### Density, mean nearest-neighbour distance, effective hole mass and band gap for a set of crystals of space group P6_3/mcm

For this part of the work we calculated the density, mean nearest-neighbour distance, effective hole mass and band gap of 8 crystals of space group P6_3/mcm, using PBEsol as implemented in VASP 6.6.1, and the results are collected in the table below.

| crystal | density (g/cm³) | mean nearest-neighbour distance (Å) | hole mass (mₑ) | band gap (eV) |
|---|---|---|---|---|
| Tl2CO3 | 7.98 | 1.8160 | 0.36 | 0.404 |
| Cs2CO3 | 4.53 | 1.9008 | 1.86 | 3.285 |
| Ca5As3H | 3.55 | 2.8117 | 0.17 | 0.350 |
| Sr6GaP5 | 3.36 | 2.7491 | 0.90 | 0.722 |
| Rb2CO3 | 3.77 | 1.8336 | 2.68 | 3.817 |
| Sr5As3H | 4.60 | 2.9937 | 0.20 | 0.574 |
| Ba5As3H | 5.31 | 3.1799 | 0.19 | 0.424 |
| Sr6GaAs5 | 4.05 | 2.8281 | 0.81 | 0.533 |

Among these crystals, Rb2CO3 has the largest band gap, at 3.817 eV, while Ca5As3H has the smallest, at 0.350 eV. There is a general tendency for the effective hole mass to be larger where the band gap is larger, even if not every crystal follows it. Against this trend, Sr5As3H combines a larger band gap than Tl2CO3 (0.574 eV versus 0.404 eV) with an effective hole mass that is smaller (0.20 mₑ versus 0.36 mₑ). If we group together the 3 crystals that contain oxygen, their mean band gap comes to 2.502 eV, while the other crystals average 0.521 eV.